The table below lists 14 point defects in crystals that contain tin with their distance to the site's neighbours and change in volume per atom. All values were calculated with SevenNet-l3i5+D3(BJ) in SevenNet 0.13.0.

| crystal | crystal structure | defect | mean distance to neighbours (Å) | change in volume (%) |
|---|---|---|---|---|
| Sn2Se3S | P3m1 | Bi-doped, cell of 24 atoms | 2.90 | 1.084 |
| Sn2SeS3 | P3m1 | N-doped, cell of 36 atoms | 2.16 | -2.600 |
| Sn3SeS5 | P3m1 | 5% Cl | 2.77 | 1.391 |
| SnPbI4 | R-3m | Sb-doped, cell of 24 atoms | 3.10 | -0.998 |
| ZrSnS4 | P-3m1 | As-doped, cell of 36 atoms | 2.69 | 0.226 |
| SnS2 | R-3m | Zr-doped, cell of 36 atoms | 2.57 | -0.578 |
| ZrSnO4 | P-3m1 | P-doped, cell of 24 atoms | 2.49 | 1.937 |
| MgScGaSnN4 | Pm | S-doped, cell of 32 atoms | 2.42 | 3.371 |
| SnSeS | P3m1 | 20% In | 2.73 | -2.429 |
| GeSn3O8 | Immm | Bi-doped, cell of 24 atoms | 2.18 | 3.043 |
| HfSnS4 | P3m1 | 6.25% As | 2.67 | 0.387 |
| PtSnSeS3 | Pm | Ti-doped, cell of 24 atoms | 2.46 | -2.444 |
| NbCoSn | I-4m2 | Fe-doped, −1.5% biaxial strain in the (001) plane, cell of 24 atoms | 2.52 | -0.195 |
| Si3SnO8 | Cmmm | 3.12% N | 1.81 | 0.536 |

Knowing the change in volume per atom of a crystal here does not tell you much about its distance to the site's neighbours. Of all crystals here, N-doped Sn2SeS3 comes out with the smallest change in volume per atom, -2.600 %. At the other end is S-doped MgScGaSnN4, with 3.371 %.